**Table of density and volume per atom for crystals of space group R-3m**

Using VASP 6.6.1 with PBE+D3(BJ), I obtained density and volume per atom for 8 crystals of space group R-3m. These are listed in the table. The mean atomic mass is not a result of the calculations. It follows directly from the formula.

```
crystal	mean atomic mass (u)	density (g/cm³)	volume per atom (Å³)
CaIrN2	65.1	9.45	11.44
MoS2	53.4	5.22	16.98
InSe	96.9	5.46	29.50
Li	6.9	0.64	18.10
CoO	37.5	6.75	9.22
PbO2	79.7	9.71	13.64
HfCl2	83.1	6.83	20.21
MoTe2	117.0	8.27	23.49
```

I find the largest volume per atom for InSe (29.50 Å³) and the smallest for CoO (9.22 Å³). The mean atomic mass and the volume per atom tend to rise together: a higher mean atomic mass usually comes with a larger volume per atom. This does not hold for CaIrN2 and Li. Although CaIrN2 has the higher mean atomic mass (65.1 u against 6.9 u), its volume per atom of 11.44 Å³ is smaller than that of Li, 18.10 Å³.